**Crystals of space group C2/m that contain oxygen and their effective electron mass, volume per atom and Young's modulus**

Below are the effective electron mass, volume per atom and Young's modulus of 7 crystals of space group C2/m that contain oxygen. All values were calculated with LDA using the unnamed plane-wave code.

```
crystal     electron mass (mₑ)  volume per atom (Å³)  Young's modulus (GPa)
SiGe2SnO8                  0.3                   9.4                 354.29
HfSiGe2O8                  0.4                   9.5                 351.17
Ga3InCu4O8                 0.5                  11.2                 154.86
HfCd2SnO6                  0.3                  12.0                 163.20
Ca2HfSnO6                  0.5                  12.3                 231.20
HfSnPb2O6                  0.3                  13.2                 202.19
LaScO3                     1.3                  13.8                 120.91
```

SiGe2SnO8 comes out on top for Young's modulus with 354.29 GPa, while LaScO3 sits at the bottom with 120.91 GPa. As a rough rule here, the higher the Young's modulus, the smaller the volume per atom. A case that breaks the pattern is Ca2HfSnO6 next to Ga3InCu4O8. Its Young's modulus is higher, 231.20 GPa compared with 154.86 GPa, and still its volume per atom is larger, 12.3 Å³ compared with 11.2 Å³. LDA usually gives volumes slightly smaller than measured, and so densities that are slightly too high.